### On the elastic constant C11, maximum zone-centre phonon frequency without LO shift and shear modulus of crystals that contain zirconium

This table collects calculated values of elastic constant C11, maximum zone-centre phonon frequency without LO shift and shear modulus for 9 crystals that contain zirconium. The calculations used CHGNet 0.3.0 as implemented in the chgnet package. The formula alone fixes the mean atomic mass listed in the table.

| crystal | structure | mean atomic mass (u) | C11 (GPa) | max. phonon at Γ, no LO shift (cm⁻¹) | shear modulus (GPa) |
|---|---|---|---|---|---|
| Sr2ZrMnO6 | P4/mmm | 42 | 240 | 620.5 | 64.59 |
| BaZrFe2O6 | R3 | 44 | 221 | 637.0 | 34.17 |
| ZrHfGeO6 | P3m1 | 49 | 317 | 605.6 | 66.70 |
| ZrFe2PbO6 | R3 | 51 | 185 | 625.9 | 33.59 |
| Sr3Zr2HfO9 | P4/mmm | 51 | 304 | 783.8 | 68.34 |
| ZrN | rock salt | 53 | 290 | 247.7 | 48.02 |
| KZr2BiO6 | P4/mmm | 53 | 262 | 715.1 | 55.34 |
| BaZrO3 | cubic perovskite | 55 | 282 | 467.7 | 69.09 |
| PbZrO3 | cubic perovskite | 69 | 268 | 440.4 | 41.22 |

The shear modulus is highest for BaZrO3 (69.09 GPa). It is lowest for ZrFe2PbO6 (33.59 GPa). As a rule, a higher elastic constant C11 goes with a higher shear modulus, though the rule need not hold for every pair. Compare ZrHfGeO6 with BaZrO3. The elastic constant C11 is 317 GPa for ZrHfGeO6 and 282 GPa for BaZrO3. The shear modulus, however, is 66.70 GPa for ZrHfGeO6 and 69.09 GPa for BaZrO3, so it is lower for ZrHfGeO6. The calculations leave open whether each of these crystals can be made. Some exist only as proposals on paper.